This table gathers calculated values of density, mean nearest-neighbour distance and minimum direct gap for 7 crystals with the rock-salt structure. The calculations used N12 and were run in VASP. The mean atomic mass is not a calculated result but follows directly from the formula.

\begin{tabular}{lrrrr}
\hline
crystal & density (g/cm³) & mean nearest-neighbour distance (Å) & minimum direct gap (eV) & mean atomic mass (u) \\
\hline
PbTe & 8.14 & 3.24 & 0.77 & 167.4 \\
BaO & 6.12 & 2.75 & 2.15 & 76.7 \\
GaN & 7.54 & 2.10 & 2.88 & 41.9 \\
SrO & 5.11 & 2.56 & 3.47 & 51.8 \\
CaO & 3.46 & 2.38 & 4.02 & 28.0 \\
AlN & 4.24 & 2.00 & 5.98 & 20.5 \\
BeO & 3.58 & 1.80 & 9.11 & 12.5 \\
\hline
\end{tabular}

Crystals with a higher mean atomic mass tend to have a larger mean nearest-neighbour distance as well. GaN and CaO go against this trend: GaN has the higher mean atomic mass of the two (41.9 u against 28.0 u), yet its mean nearest-neighbour distance is smaller (2.10 Å against 2.38 Å). PbTe shows the largest mean nearest-neighbour distance in the table, at 3.24 Å, while BeO shows the smallest, at 1.80 Å. Replacing one element by its heavier group neighbours raises the mean nearest-neighbour distance each time: CaO 2.38 Å, SrO 2.56 Å, BaO 2.75 Å.